## Change in volume per atom and distance to the site's neighbours of point defects in crystals that contain selenium

This table collects calculated values for 11 point defects in crystals that contain selenium. The properties shown are change in volume per atom and distance to the site's neighbours, and every value comes from LDA calculations in SIESTA.

```
crystal    crystal structure                                              defect  change in volume (%)  mean distance to neighbours (Å)
W2Te3Se                 P3m1                           I-doped, cell of 24 atoms                  −0.2                            2.768
Sn3Te2Se               P-3m1                           S-doped, cell of 24 atoms                  −0.7                            2.928
WSeO                   P-6m2                                            12.5% Nb                  −0.2                            2.144
ZrTiSe2S2              P-3m1                                             12.5% P                  −1.1                            2.416
Hg8Te7Se                Pmm2                                            12.5% Al                  −0.6                            2.693
ReSeS                    P-1                                              25% Cl                   1.2                            2.559
SnSeS                   P3m1  11.1% P, +0.75% biaxial strain in the (0001) plane                  −2.8                            2.598
TaMoSeS3                P3m1                                            16.7% As                   0.6                            2.558
ZnCd3Se4               P-43m                          Li-doped, cell of 32 atoms                  −0.2                            2.462
Sb2TeSe2                 R3m                                            14.3% Bi                   0.4                            3.010
HfSe2              CdI2 type       25% P, −3% biaxial strain in the (0001) plane                  −2.8                            2.557
```

It is natural to ask whether the distance to the site's neighbours and the change in volume per atom are linked. For the crystals in this table, there is no clear sign that they are. Among these crystals, the distance to the site's neighbours is largest for Sb2TeSe2 with 14.3% Bi, where it reaches 3.010 Å. It is smallest for WSeO with 12.5% Nb, at 2.144 Å.